Listed here are shear modulus and Debye temperature for 9 crystals that contain titanium. The values were obtained from calculations with PET-OMat-S in UPET 0.3.1.

<table>
<tr><th>crystal</th><th>shear modulus (GPa)</th><th>elastic Debye temperature (K)</th></tr>
<tr><td>ZrTiNb2B8 (Cmmm)</td><td>216.0</td><td>926.1</td></tr>
<tr><td>Ti2CrN3 (P-3m1)</td><td>131.9</td><td>761.4</td></tr>
<tr><td>TiNiSi (half-Heusler)</td><td>90.3</td><td>566.8</td></tr>
<tr><td>TiVGe4 (F222)</td><td>84.3</td><td>461.4</td></tr>
<tr><td>TiNb6N7 (R-3m)</td><td>81.6</td><td>493.3</td></tr>
<tr><td>Ti2TaNi2PdGe3 (Amm2)</td><td>67.8</td><td>373.4</td></tr>
<tr><td>ZrTiNi8As4 (Cmmm)</td><td>60.2</td><td>383.9</td></tr>
<tr><td>TiTaV2Si4 (Pmm2)</td><td>43.9</td><td>361.8</td></tr>
<tr><td>TiAlCoMo (F-43m)</td><td>35.4</td><td>319.8</td></tr>
</table>

The Debye temperature is highest for ZrTiNb2B8 and lowest for TiAlCoMo, with values of 926.1 K and 319.8 K respectively. In general, the Debye temperature is higher where the shear modulus is higher. An exception is seen for TiVGe4 and TiNb6N7: TiVGe4 has the higher shear modulus of the two (84.3 GPa against 81.6 GPa), yet its Debye temperature is lower (461.4 K against 493.3 K).

Whether all of these crystals can be made is not shown by calculations of this kind, and some exist only on paper.